### Films with (001) faces that contain oxygen compared by surface energy and mean nearest-neighbour distance

What this table holds is the surface energy and mean nearest-neighbour distance of 15 films with (001) faces that contain oxygen. None of it is measured: every value comes from SevenNet-l3i5 calculations run in SevenNet 0.13.0.

| crystal | crystal structure | film | surface energy (J/m²) | mean nearest-neighbour distance (Å) |
|---|---|---|---|---|
| BaO(001) | rock salt | 8.2 Å | 0.341 | 2.7167 |
| SrO(001) | rock salt | 15.4 Å | 0.522 | 2.5502 |
| NaGdO2(001) | I4_1/amd | 10.6 Å | 0.613 | 2.3063 |
| NaBiO2(001) | C2/c | 9.6 Å | 0.304 | 2.1972 |
| Sr2CrO4(001) | I4/mmm | 12.6 Å | 0.540 | 2.1312 |
| Sr2CuO4(001) | I4/mmm | 12.2 Å | 0.452 | 2.1209 |
| MgZnO2(001) | I4_1/amd | 6.4 Å | 0.673 | 2.1168 |
| SrHfO3(001) | Pnma | 5.7 Å | 1.074 | 2.0866 |
| MgO(001) | Pm-3n | 3.8 Å | 2.256 | 1.9418 |
| TiGeO4(001) | P-42_1m | 17.6 Å | 1.906 | 1.8874 |
| NiWO4(001) | P2/c | 9.9 Å | 1.122 | 1.8738 |
| TiO2(001) | C2/m | 19.0 Å | 0.431 | 1.8662 |
| GeO2(001) | rutile | 10.2 Å | 1.871 | 1.8573 |
| AlGaO3(001) | C2/m | 11.1 Å | 1.129 | 1.8036 |
| LiAlO2(001) | P4_12_12 | 7.8 Å | 1.595 | 1.7739 |

On the whole, the larger the mean nearest-neighbour distance, the lower the surface energy, as a rule rather than without fail. An exception is MgZnO2(001): its mean nearest-neighbour distance is larger than that of TiO2(001) (2.1168 Å against 1.8662 Å), yet its surface energy is higher (0.673 J/m² against 0.431 J/m²). Another exception shows up when you put MgO(001) next to AlGaO3(001). The mean nearest-neighbour distance of MgO(001) is larger, 1.9418 Å to 1.8036 Å, while its surface energy is higher, 2.256 J/m² to 1.129 J/m². TiO2(001) and GeO2(001) have nearly the same mean nearest-neighbour distance, 1.8662 Å and 1.8573 Å, yet their surface energies are clearly apart, at 0.431 J/m² and 1.871 J/m².